## Table of ionisation energy and electron affinity for films with (10-11) faces

We calculated the ionisation energy and electron affinity of 11 films with (10-11) faces with r2SCAN, using GPAW 26.7.0, and the results are given below.

```
crystal          crystal structure             film  ionisation energy (eV)  electron affinity (eV)
Rb2CO3(10-11)             P6_3/mcm            6.1 Å                    3.39                    0.40
MgAl2C2(10-11)               P-3m1            7.9 Å                    3.63                    1.89
BaCd2P2(10-11)               P-3m1            6.9 Å                    3.65                    2.22
CaZn2Sb2(10-11)              P-3m1           13.6 Å                    4.02                    3.41
C(10-11)                       R-3  7.1 Å, H-capped                    4.29                    0.70
BaCd2As2(10-11)              P-3m1            6.9 Å                    4.33                    3.50
CaZn2P2(10-11)               P-3m1           12.3 Å                    5.02                    3.77
Ge(10-11)                 P6_3/mmc  4.2 Å, H-capped                    5.15                    3.06
LuInO3(10-11)                  R-3            9.2 Å                    5.27                    3.09
CdTiO3(10-11)                  R-3           17.4 Å                    6.41                    3.23
TiO2(10-11)                 P6_222            3.9 Å                    7.80                    4.70
```

TiO2(10-11) had the largest electron affinity, 4.70 eV, and Rb2CO3(10-11) the smallest, 0.40 eV. Crystals with a higher ionisation energy mostly had a larger electron affinity as well. A counterexample was Ge(10-11) compared with CaZn2Sb2(10-11). Its ionisation energy of 5.15 eV exceeded the 4.02 eV of CaZn2Sb2(10-11), but its electron affinity of 3.06 eV was smaller than the 3.41 eV of CaZn2Sb2(10-11). Taken as a group, the 3 crystals that contain carbon averaged 1.00 eV in electron affinity, the remaining ones 3.37 eV. C(10-11) and BaCd2As2(10-11) had nearly the same ionisation energy, 4.29 eV and 4.33 eV, but clearly different electron affinity: 0.70 eV against 3.50 eV.